**Table of band gap, volume per atom and density for crystals that contain arsenic**

The following table holds results for 12 crystals that contain arsenic, namely their band gap, volume per atom and density. These were computed with PBEsol+D3 in SIESTA. The mean atomic mass in the table is not a result of the calculations. It follows directly from the chemical formula.

```
crystal   structure  mean atomic mass (u)  band gap (eV)  volume per atom (Å³)  density (g/cm³)
In2SbAs        P3m1                   107            0.0                  31.3              5.7
AlInBiAs       Pmm2                   106            0.0                  29.7              5.9
LiAsI4         C2/m                    98            1.3                  31.5              5.2
GaIn6As7        R3m                    92            0.0                  27.4              5.5
In3AsP2      C222_1                    80            0.4                  26.3              5.1
In3AsP2       I-4m2                    80            0.4                  26.3              5.1
AsSe          P-3m1                    77            0.0                  22.0              5.8
GaInAsP          Cm                    73            0.4                  24.0              5.0
Ga3AlAs4      P-4m2                    67            0.9                  22.8              4.9
GaAlAs2         R3m                    62            0.9                  22.9              4.5
GaAlAs2      Pmc2_1                    62            1.1                  22.8              4.5
Ga6AsP4N         P1                    53            0.2                  18.8              4.6
```

The volume per atom mostly follows the mean atomic mass, so that a higher mean atomic mass tends to come with a larger volume per atom. This does not hold for AsSe and GaAlAs2 (R3m). Although AsSe has the higher mean atomic mass of the two (77 u against 62 u), its volume per atom is smaller, at 22.0 Å³ against 22.9 Å³. The volume per atom ranges from 18.8 Å³ for Ga6AsP4N to 31.5 Å³ for LiAsI4. Among the crystals, 6 contain gallium. Their mean volume per atom is 23.1 Å³, compared with 27.9 Å³ for the remaining ones.